## Crystals of two elements: volume per atom and elastic constant C44

The following table gives volume per atom and elastic constant C44 for each of 9 crystals of two elements, as calculated at the LDA level in the unnamed code.

```
crystal	structure	volume per atom (Å³)	C44 (GPa)
CdTe	zinc blende	32.9	22
HgTe	zinc blende	33.3	22
ZnTe	zinc blende	26.9	35
YRh	CsCl type	18.8	41
Cu4Pt	R-3m	11.9	59
SiO2	P4_12_12	14.0	70
WN	WC type	9.9	138
TaC	P-62m	11.7	149
ScN	rock salt	10.8	176
```

The volume per atom is almost equal for Cu4Pt (11.9 Å³) and TaC (11.7 Å³), whereas the elastic constant C44 is 59 GPa for the former and 149 GPa for the latter. There is a general tendency for the elastic constant C44 to be lower in crystals whose volume per atom is larger. An exception is found in SiO2 and Cu4Pt. The volume per atom is 14.0 Å³ for SiO2 and 11.9 Å³ for Cu4Pt, so SiO2 has the larger volume per atom, while its elastic constant C44, 70 GPa, is higher than that of Cu4Pt, 59 GPa. If the table is split into the 3 crystals that contain tellurium and the remainder, the mean elastic constant C44 is 26 GPa in the first group and 106 GPa in the second.